The table below lists the Fermi velocity, formation energy and density of 9 crystals that contain gold, calculated with PBE+D3(BJ) in CP2K.

```
crystal     structure  mean Fermi velocity (×10⁵ m/s)  formation energy (eV/atom)  density (g/cm³)
InAgAu2         P-6m2                          10.280                       0.009             11.9
GaAuO2           P4mm                           2.237                      −0.359              9.4
AuSn        NiAs type                          11.368                      −0.144             11.3
AgAu2Sn         P-6m2                           7.826                       0.059             11.9
MgAuSn   half-Heusler                          10.583                      −0.386              8.4
InAu           P4/mmm                          13.138                      −0.108             12.7
AlAuO2         P4/mmm                           2.155                      −1.072              8.5
InAuO2           P4mm                           2.246                      −0.274             10.1
AgAu2Ge         P-6m2                           8.186                       0.155             12.1
```

AlAuO2 shows the lowest formation energy (−1.072 eV/atom), and AgAu2Ge the highest (0.155 eV/atom). On the whole, the density follows the formation energy: where the formation energy is higher, the density is usually higher too. An exception is AgAu2Sn: its formation energy (0.059 eV/atom) is higher than that of InAu (−0.108 eV/atom), yet its density (11.9 g/cm³) is lower than that of InAu (12.7 g/cm³). For the 3 crystals that contain oxygen, the formation energy averages −0.568 eV/atom. The remaining crystals average −0.069 eV/atom.